Listed here are 6 crystals that contain tellurium with their Fermi velocities. The values were calculated with PW91, using FLEUR. The crystal structures had previously been relaxed with PBE+D3(BJ). The column of mean atomic mass is fixed by the formula of each crystal and is not a computed result.

```
crystal	mean Fermi velocity (×10⁵ m/s)	mean atomic mass (u)
TiTe2 (CdI2 type)	4.6	101.0
ZrTe2 (CdI2 type)	5.3	115.5
InTe (NiAs type)	8.2	121.2
HfTe2 (CdI2 type)	5.1	144.6
PtTe2 (CdI2 type)	5.9	150.1
PtTe (R-3m)	8.3	161.3
```

There is a general tendency for the Fermi velocity to be higher in crystals with a higher mean atomic mass. The tendency does not hold for HfTe2 and ZrTe2. With a mean atomic mass of 144.6 u, HfTe2 exceeds ZrTe2 (115.5 u), while its Fermi velocity of 5.1 ×10⁵ m/s is lower than the 5.3 ×10⁵ m/s of ZrTe2. Descending a group in one element gives the series TiTe2 4.6 ×10⁵ m/s, ZrTe2 5.3 ×10⁵ m/s, HfTe2 5.1 ×10⁵ m/s, yet the Fermi velocity follows no single direction.